The mean nearest-neighbour distance and maximum atomic spin moment tabulated here were calculated for 10 films with (11-20) faces that contain copper. The calculations used PBE and were run in VASP.

| crystal | crystal structure | film | mean nearest-neighbour distance (Å) | max. spin moment of an atom (μB) |
|---|---|---|---|---|
| FeCuSe2(11-20) | P3m1 | 5.9 Å | 2.3331 | 2.55 |
| CuRh(11-20) | WC type | 8.0 Å | 2.5302 | 0.00 |
| AlCoCu(11-20) | P3m1 | 4.0 Å | 2.4226 | 1.57 |
| CoNiCu(11-20) | P3m1 | 3.8 Å | 2.3712 | 1.92 |
| CoCu(11-20) | WC type | 7.5 Å | 2.3940 | 1.86 |
| EuCuO2(11-20) | R-3m | 3.7 Å | 1.8951 | 6.17 |
| NiCu(11-20) | R-3m | 8.8 Å | 2.4479 | 0.45 |
| MnCuSe2(11-20) | R-3m | 3.7 Å | 2.3260 | 3.73 |
| Ni2Cu(11-20) | CdI2 type | 5.0 Å | 2.4256 | 0.65 |
| PrCuO2(11-20) | R-3m | 3.7 Å | 1.9053 | 1.88 |

The largest maximum atomic spin moment in the table belongs to EuCuO2(11-20) (6.17 μB). The smallest maximum atomic spin moment belongs to CuRh(11-20) (0.00 μB). The maximum atomic spin moment and the mean nearest-neighbour distance broadly move in opposite directions: entries whose maximum atomic spin moment is larger mostly have a mean nearest-neighbour distance that is smaller. FeCuSe2(11-20) and PrCuO2(11-20) illustrate an exception: the maximum atomic spin moment of FeCuSe2(11-20) (2.55 μB) is larger than that of PrCuO2(11-20) (1.88 μB), but the mean nearest-neighbour distance of FeCuSe2(11-20) (2.3331 Å) is larger than that of PrCuO2(11-20) (1.9053 Å). Although the maximum atomic spin moment of CoCu(11-20) (1.86 μB) is close to that of PrCuO2(11-20) (1.88 μB), their mean nearest-neighbour distances differ markedly: 2.3940 Å against 1.9053 Å.